VASP was used to calculate maximum zone-centre phonon frequency without LO shift, minimum optical phonon frequency, density and volume per atom at the PBEsol level for 7 crystals of space group P6_3/mmc that contain barium, and the table reports the values obtained.

<table>
<tr><th>crystal</th><th>max. phonon at Γ, no LO shift (cm⁻¹)</th><th>min. optical phonon at Γ (cm⁻¹)</th><th>density (g/cm³)</th><th>volume per atom (Å³)</th></tr>
<tr><td>BaH2</td><td>958.9</td><td>80.24</td><td>4.697</td><td>16.4</td></tr>
<tr><td>BaLiBi</td><td>318.9</td><td>51.92</td><td>6.090</td><td>32.1</td></tr>
<tr><td>BaS</td><td>183.7</td><td>62.42</td><td>3.667</td><td>38.4</td></tr>
<tr><td>BaAgAs</td><td>167.1</td><td>64.11</td><td>6.635</td><td>26.7</td></tr>
<tr><td>BaAgSb</td><td>150.4</td><td>53.93</td><td>6.699</td><td>30.3</td></tr>
<tr><td>BaAgBi</td><td>129.7</td><td>26.66</td><td>7.875</td><td>31.9</td></tr>
<tr><td>Ba</td><td>77.0</td><td>21.88</td><td>3.866</td><td>59.0</td></tr>
</table>

On the whole, minimum optical phonon frequency decreases as volume per atom increases. Entries with a larger volume per atom mostly show a lower minimum optical phonon frequency. BaS and BaAgBi deviate from this tendency. BaS has the larger volume per atom of the two (38.4 Å³ against 31.9 Å³), yet its minimum optical phonon frequency is higher than that of BaAgBi (62.42 cm⁻¹ against 26.66 cm⁻¹). Of all entries, Ba has the largest volume per atom, 59.0 Å³, and BaH2 the smallest, 16.4 Å³. BaLiBi and BaAgBi have nearly the same volume per atom (32.1 Å³ and 31.9 Å³) but clearly different minimum optical phonon frequencies (51.92 cm⁻¹ and 26.66 cm⁻¹).